**Calculated density and band gap for crystals that contain selenium**

Each of the 17 crystals that contain selenium in the table was calculated with PBEsol in Quantum ESPRESSO 7.5, and the columns give the density and band gap that came out.

| crystal | structure | density (g/cm³) | band gap (eV) |
|---|---|---|---|
| MgZnSeS | Pmm2 | 3.7 | 1.968 |
| AlInCdSe4 | I-4 | 5.1 | 1.383 |
| ZnHg2SeS2 | I-4m2 | 7.0 | 0.000 |
| Zr8TeSe3N8 | Imm2 | 6.6 | 0.000 |
| La4P3Se | Pm-3m | 5.6 | 0.000 |
| Zn2BeSe2S | Imm2 | 4.7 | 2.008 |
| Cu3AsSe4 | I-42m | 5.8 | 0.000 |
| Cd6Te2SeS3 | Pmm2 | 5.4 | 0.432 |
| Mg3HgSe4 | P-43m | 4.6 | 1.308 |
| MgZn3Se4 | Pm-3m | 5.9 | 0.000 |
| BaYSe2F | P4/mmm | 5.1 | 1.435 |
| LaAlSe3 | P6_3/mmc | 4.9 | 0.373 |
| Cs5NaSe3 | P-62m | 3.9 | 1.213 |
| Ba2TeSe | P4/mmm | 5.2 | 1.545 |
| Cd3Hg3Te4Se2 | P3m1 | 6.8 | 0.000 |
| MgZnCd2Se4 | P222_1 | 5.0 | 1.093 |
| NiSe | R3m | 7.5 | 0.000 |

There is a tendency in the table: a higher density mostly comes with a smaller band gap. Compare Ba2TeSe with LaAlSe3. Although Ba2TeSe has a higher density (5.2 g/cm³ versus 4.9 g/cm³), its band gap is larger (1.545 eV versus 0.373 eV). A further exception is BaYSe2F compared with Cs5NaSe3: BaYSe2F has the higher density (5.1 g/cm³ against 3.9 g/cm³), yet its band gap is larger (1.435 eV against 1.213 eV).